**Shear modulus, Debye temperature, band gap and bulk modulus of crystals that contain oxygen**

Below, 6 crystals that contain oxygen with their shear modulus, Debye temperature, band gap and bulk modulus, each value calculated at the r2SCAN level in the unnamed plane-wave code.

| crystal | structure | shear modulus (GPa) | elastic Debye temperature (K) | band gap (eV) | bulk modulus (GPa) |
|---|---|---|---|---|---|
| PNO | I2_12_12_1 | 59.39 | 658.0 | 5.81 | 57.61 |
| MgZnGe2O6 | R3 | 88.56 | 617.2 | 3.81 | 189.32 |
| La2ZrHfO7 | Imma | 91.89 | 496.1 | 4.63 | 172.55 |
| Sr2HfPbO6 | Fm-3m | 80.81 | 445.5 | 3.25 | 153.12 |
| MgIn4CdO8 | F-43m | 54.70 | 410.8 | 2.04 | 147.05 |
| ScFeBi2O6 | R3 | 38.72 | 315.7 | 1.96 | 96.63 |

Band gap ranges from 1.96 eV for ScFeBi2O6 to 5.81 eV for PNO. Sorting by band gap roughly sorts by Debye temperature as well, with a larger band gap usually meaning a higher Debye temperature. Compare La2ZrHfO7 with MgZnGe2O6: band gap 4.63 eV against 3.81 eV, so La2ZrHfO7 has the larger band gap. Its Debye temperature, 496.1 K, is still lower than the 617.2 K of MgZnGe2O6.